What follows is a table of 15 crystals of three elements, each given with its maximum zone-centre phonon frequency without LO shift, minimum optical phonon frequency and minimum direct gap. None of these figures was measured: they come from calculations with PBE, carried out in SIESTA 5.4.2.

```
crystal                    max. phonon at Γ, no LO shift (cm⁻¹)  min. optical phonon at Γ (cm⁻¹)  minimum direct gap (eV)
BaInAs (P3m1)                                               151                            87.18                    0.890
MgSnSe2 (R-3m)                                              224                            63.80                    0.560
SrPbO2 (P4/mmm)                                             233                           -96.77                    0.430
KNbSe3 (R3m)                                                261                            41.42                    0.616
GaInP2 (R3m)                                                339                            64.09                    0.528
MgHgS2 (P-4m2)                                              341                            45.73                    1.301
PbTiO3 (cubic perovskite)                                   454                          -187.87                    1.652
MgSnO3 (R32)                                                601                           185.78                    1.856
GaInN2 (P3m1)                                               614                           100.18                    0.188
Li2HfN2 (P-3m1)                                             627                           186.96                    2.689
HfSnO4 (P-4m2)                                              658                            82.59                    1.556
MgHfO3 (R32)                                                675                           138.99                    4.574
KTcO4 (I4_1/a)                                              919                            64.37                    3.243
LaH2F (P4/mmm)                                             1169                          -266.35                    2.212
Mg2FeH6 (Fm-3m)                                            1913                           204.48                    1.823
```

A larger minimum direct gap usually goes along with a higher maximum zone-centre phonon frequency without LO shift, although the pattern is not strict. The trend fails for BaInAs against GaInN2: BaInAs leads in minimum direct gap (0.890 eV against 0.188 eV), but its maximum zone-centre phonon frequency without LO shift is lower (151 cm⁻¹ against 614 cm⁻¹). A further departure from the trend concerns MgSnO3 and HfSnO4. Although the minimum direct gap of MgSnO3 is larger, at 1.856 eV compared with 1.556 eV, its maximum zone-centre phonon frequency without LO shift is lower, with 601 cm⁻¹ against 658 cm⁻¹ for HfSnO4. A negative entry among the phonon frequencies above should be read as an imaginary frequency. Such a frequency shows that the crystal is not stable in the arrangement considered here.